Values of Young's modulus, minimum optical phonon frequency and volume per atom for crystals of space group Cm that contain nitrogen

Below are 8 crystals of space group Cm that contain nitrogen with their Young's modulus, minimum optical phonon frequency and volume per atom. The values come from calculations with MACE-MPA-0, run in MACE.

| crystal | Young's modulus (GPa) | min. optical phonon at Γ (cm⁻¹) | volume per atom (Å³) |
|---|---|---|---|
| ZrSiN2O | 128 | 126.79 | 14.8 |
| AlGaB2N4 | 328 | 179.64 | 8.4 |
| HfTi3VN5 | 345 | 121.57 | 9.9 |
| B5AsP2N2 | 270 | 155.79 | 9.8 |
| Ga5AsP2N2 | 89 | 68.15 | 17.4 |
| Zr3Ti3WN7 | 261 | 26.12 | 10.9 |
| Ta2W3N5 | 377 | 100.19 | 10.3 |
| Al5AsP2N2 | 120 | 97.54 | 16.3 |

AlGaB2N4 has the highest minimum optical phonon frequency in the table, 179.64 cm⁻¹. Zr3Ti3WN7 has the lowest minimum optical phonon frequency, 26.12 cm⁻¹. Where the minimum optical phonon frequency is higher, the volume per atom is mostly smaller.

One exception is ZrSiN2O against Ta2W3N5. ZrSiN2O has the higher minimum optical phonon frequency (126.79 cm⁻¹ against 100.19 cm⁻¹), but its volume per atom is larger: 14.8 Å³ against 10.3 Å³. Al5AsP2N2 and Zr3Ti3WN7 likewise do not follow the tendency. With 97.54 cm⁻¹, the minimum optical phonon frequency of Al5AsP2N2 is higher than the 26.12 cm⁻¹ of Zr3Ti3WN7. Its volume per atom of 16.3 Å³ is nonetheless larger than 10.9 Å³.